For this table we took 12 crystals of four elements and ran revTPSS calculations in VASP to get their maximum atomic spin moments. The geometries came from an earlier relaxation with PBE. Mean atomic mass was taken straight from the formula rather than from the calculations.

```
crystal    structure  max. spin moment of an atom (μB)  mean atomic mass (u)
MnFeS2O8        C2/m                             4.585                    25
Na5CoSO2      P4/mmm                             1.764                    26
CsNiP3O9          R3                             1.700                    31
CrCuGe2O6         R3                             2.758                    36
HfTi2VO8        Pmmm                             0.985                    38
HfTiV2O8          Pm                             0.955                    38
TiTaV2O8          Pm                             1.445                    38
SrCaCo2O4     P4/mmm                             1.792                    39
MgCuW2O8          P2                             0.654                    49
TiTa2VO8        Imm2                             2.021                    49
LaFe2BiO6         R3                             3.784                    56
VNiPt2Si2     Pmc2_1                             1.497                    93
```

MnFeS2O8 stood out with the largest maximum atomic spin moment of the set, 4.585 μB, and MgCuW2O8 with the smallest maximum atomic spin moment, 0.654 μB. Here mean atomic mass did not follow maximum atomic spin moment in either direction in any clear way. Among the 5 crystals that contain vanadium, the average maximum atomic spin moment was 1.381 μB, against 2.434 μB among all the others.